### Results for crystals that contain nitrogen, maximum zone-centre phonon frequency without LO shift and minimum direct gap

Below you'll find maximum zone-centre phonon frequency without LO shift and minimum direct gap of 17 crystals that contain nitrogen, as calculated with PBEsol in the unnamed plane-wave code.

| crystal | structure | max. phonon at Γ, no LO shift (cm⁻¹) | minimum direct gap (eV) |
|---|---|---|---|
| Ga5AsP3N | Imm2 | 449.2 | 0.5 |
| Sc4GaInN6 | Pm | 648.0 | 1.0 |
| Sc6GaN7 | C2/m | 649.1 | 0.8 |
| Sc3Al2GaN6 | C2/m | 669.0 | 0.7 |
| Sc4AlInN6 | Pm | 671.1 | 0.8 |
| ScGa2InN4 | P3m1 | 677.9 | 1.1 |
| AlGaInN3 | Cm | 689.9 | 1.3 |
| ScAlIn4N6 | P3m1 | 739.4 | 0.7 |
| Zr3N4 | I-43d | 762.5 | 1.6 |
| Zr3N4 | Fd-3m | 775.7 | 0.7 |
| ScAl2Ga3N6 | P3m1 | 781.4 | 2.6 |
| AlGa2BN4 | Cm | 813.8 | 2.8 |
| Y2Al5GaN8 | P4/mmm | 816.3 | 1.8 |
| Zn2PN3 | Cmc2_1 | 972.0 | 3.3 |
| ScGaN2O8 | P-4 | 1017.0 | 3.9 |
| MgSn3C4N8 | R-3m | 1941.0 | 1.9 |
| ZnH4SN2 | P2_1 | 3323.6 | 3.1 |

ScGaN2O8 has the largest minimum direct gap here (3.9 eV), and Ga5AsP3N the smallest (0.5 eV). Crystals with a higher maximum zone-centre phonon frequency without LO shift mostly have a larger minimum direct gap as well, though not in every case. Against the tendency, ScAlIn4N6 and Sc4GaInN6 stand the other way round in minimum direct gap: ScAlIn4N6 has the higher maximum zone-centre phonon frequency without LO shift (739.4 cm⁻¹ vs. 648.0 cm⁻¹), but a minimum direct gap of 0.7 eV, which is smaller than 1.0 eV. There is also a mismatch between Zr3N4 (Fd-3m) and ScGa2InN4. With 775.7 cm⁻¹, Zr3N4 (Fd-3m) has a higher maximum zone-centre phonon frequency without LO shift than ScGa2InN4 at 677.9 cm⁻¹, and still the minimum direct gap of Zr3N4 (Fd-3m), 0.7 eV, is smaller than the 1.1 eV found for ScGa2InN4.